For 14 crystals that contain strontium I ran MACE-MPA-0 calculations in MACE. The table gives the resulting mean nearest-neighbour distance, density and formation energy. The mean atomic mass follows from the formula alone.

\begin{tabular}{lrrrr}
\hline
crystal & mean atomic mass (u) & mean nearest-neighbour distance (Å) & density (g/cm³) & formation energy (eV/atom) \\
\hline
Sr3Al2Si2 (Immm) & 53 & 2.870 & 3.21 & -0.41 \\
SrSnSe3 (P6\_3mc) & 89 & 2.847 & 4.96 & -0.86 \\
SrAl2Ga2 (Imm2) & 56 & 2.768 & 4.29 & -0.34 \\
SrZn2AsP (P3m1) & 65 & 2.633 & 4.90 & -0.68 \\
SrCaO2 (P-6m2) & 40 & 2.501 & 4.16 & -2.85 \\
SrLuCuS3 (Cmcm) & 70 & 2.500 & 5.55 & -1.69 \\
SrNiS3 (P6\_3/mmc) & 48 & 2.459 & 3.98 & -0.88 \\
Sr2Cu3I2O4 (I4/mmm) & 62 & 2.338 & 5.07 & -1.45 \\
Ba2SrHf3O9 (P-3m1) & 69 & 2.261 & 7.87 & -3.52 \\
SrHfO3 (Imma) & 63 & 2.180 & 7.48 & -3.56 \\
Sr2ZrGeO6 (Fm-3m) & 44 & 2.118 & 5.62 & -2.91 \\
SrTiO3 (Amm2) & 37 & 2.057 & 4.93 & -3.30 \\
Sr2ZrGeO6 (Amm2) & 44 & 2.054 & 5.33 & -2.85 \\
Sr2HfSiO6 (Fm-3m) & 48 & 2.034 & 6.72 & -3.27 \\
\hline
\end{tabular}

The formation energy and the mean nearest-neighbour distance tend to rise together in this table. Compare Sr2ZrGeO6 (Amm2) and Ba2SrHf3O9. The formation energy of Sr2ZrGeO6 (Amm2) is higher (-2.85 eV/atom against -3.52 eV/atom), but its mean nearest-neighbour distance, 2.054 Å, is smaller than that of Ba2SrHf3O9, 2.261 Å. Sr3Al2Si2 has the largest mean nearest-neighbour distance in the table, 2.870 Å. Sr2HfSiO6 has the smallest, 2.034 Å.